# Effective electron mass, formation energy, effective hole mass and minimum direct gap of crystals that contain magnesium

This table covers 12 crystals that contain magnesium. The columns give effective electron mass, formation energy, effective hole mass and minimum direct gap, calculated with PBE+D4 in CP2K.

| crystal | electron mass (mₑ) | formation energy (eV/atom) | hole mass (mₑ) | minimum direct gap (eV) |
|---|---|---|---|---|
| MgZn2Se3 (I-4m2) | 0.12 | −0.8575 | 0.3 | 1.6 |
| MgZnSe2 (R3m) | 0.12 | −0.9198 | 0.3 | 1.5 |
| MgZn2Se2S (I-4m2) | 0.14 | −0.9146 | 0.3 | 1.8 |
| MgZn3CdTe5 (R3m) | 0.09 | −0.4632 | 0.3 | 0.9 |
| Mg5ZnO6 (Cmmm) | 0.30 | −2.4483 | 0.8 | 3.6 |
| MgZnSe2 (Cm) | 0.14 | −0.9202 | 0.4 | 1.7 |
| MgHgS2 (P-4m2) | 0.15 | −0.8603 | 0.3 | 1.1 |
| MgZn2O3 (I-4m2) | 0.21 | −1.8531 | 0.7 | 1.4 |
| MgZn2S3 (I-4m2) | 0.19 | −1.1337 | 0.4 | 2.4 |
| MgZn3CdS5 (R3m) | 0.18 | −0.9726 | 0.5 | 1.6 |
| MgZn2CdO4 (Amm2) | 0.17 | −1.5897 | 0.5 | 0.7 |
| BaMgSe2 (R-3m) | 0.41 | −1.5604 | 0.3 | 2.0 |

- MgZn3CdTe5 has the highest formation energy in the table, −0.4632 eV/atom. The lowest formation energy belongs to Mg5ZnO6, with −2.4483 eV/atom.
- A larger effective electron mass mostly goes with a lower formation energy.
- Compare MgHgS2 and MgZnSe2 (R3m). For MgHgS2, the effective electron mass is 0.15 mₑ, for MgZnSe2 (R3m) it is 0.12 mₑ. So the effective electron mass of MgHgS2 is larger. But the formation energy of MgHgS2, −0.8603 eV/atom, is higher than that of MgZnSe2 (R3m), −0.9198 eV/atom.
- Series with one element moving down a group: MgZn2O3 −1.8531 eV/atom, MgZn2S3 −1.1337 eV/atom, MgZn2Se3 −0.8575 eV/atom. The formation energy rises at each step.